The maximum shift of a host atom and outward shift of the neighbours of 9 point defects in crystals that contain nitrogen were calculated with PET-OMAD-S, using UPET 0.3.1, and are given in the table.

```
crystal    crystal structure                                                                defect  max. shift of a host atom (Å)  mean outward shift of neighbours (Å)
AlIn3PN3                  Pm                      P-on-In antisite (site 2 of 3), cell of 32 atoms                           0.49                                 -0.36
Ga2AsN                   R3m                                          As vacancy, cell of 27 atoms                           0.49                                 -0.21
Ti3CN2                 P-3m1                                     C-on-N antisite, cell of 24 atoms                           0.02                                 -0.01
TaNbN2                  Amm2  N vacancy, +3% biaxial strain in the (11-20) plane, cell of 31 atoms                           0.03                                 -0.01
MoN                   P6_3mc                            Mo vacancy (site 2 of 2), cell of 47 atoms                           0.17                                  0.00
TiTaCN                   R3m                                           N vacancy, cell of 27 atoms                           0.08                                  0.03
ZrHfTiN3                P3m1                                   Zr-on-Hf antisite, cell of 24 atoms                           0.03                                  0.03
TaNb3VN5                P3m1                            Nb vacancy (site 3 of 3), cell of 39 atoms                           0.13                                  0.08
Al3Ga3PN5               P3m1                       P-on-N antisite (site 1 of 5), cell of 36 atoms                           0.61                                  0.32
```

Outward shift of the neighbours is largest for the P-on-N antisite in Al3Ga3PN5 (0.32 Å) and smallest for the P-on-In antisite in AlIn3PN3 (-0.36 Å). In this set, outward shift of the neighbours does not follow maximum shift of a host atom in any clear way.